### Table of volume per atom, density of states near the Fermi level and density for crystals of space group P4/mmm

This step of the workflow collects the volume per atom, density of states near the Fermi level and density of 13 crystals of space group P4/mmm, each calculated with PBEsol using CP2K.

| crystal | volume per atom (Å³) | DOS within 0.2 eV of the Fermi level (states/eV per atom) | density (g/cm³) |
|---|---|---|---|
| HfTa2NbMo4 | 16.614 | 0.9 | 12.7 |
| NaLaPb2O6 | 15.293 | 0.2 | 7.3 |
| NiIr | 12.257 | 1.2 | 17.0 |
| LaTiSeO2 | 16.100 | 0.3 | 6.1 |
| AuPdSn4 | 24.558 | 0.4 | 8.8 |
| Al3Cu | 14.926 | 0.3 | 4.0 |
| Zr2Hf2O | 18.003 | 0.7 | 10.2 |
| TaSnPb2O6 | 14.478 | 0.2 | 9.3 |
| LiBi | 23.907 | 0.3 | 7.5 |
| BaAl2SnO6 | 11.046 | 0.3 | 6.1 |
| AgRu | 15.156 | 1.4 | 11.4 |
| SrMgH4 | 12.223 | 0.1 | 2.6 |
| Ba2HfNbO6 | 14.083 | 0.2 | 7.6 |

The two ends of the density column are NiIr, whose value of 17.0 g/cm³ is the highest, and SrMgH4, whose value of 2.6 g/cm³ is the lowest. In this table, a higher density of states near the Fermi level mostly goes along with a higher density. This does not hold for LaTiSeO2 and TaSnPb2O6. Although LaTiSeO2 has the higher density of states near the Fermi level of the two (0.3 states/eV per atom against 0.2 states/eV per atom), its density is lower, at 6.1 g/cm³ against 9.3 g/cm³.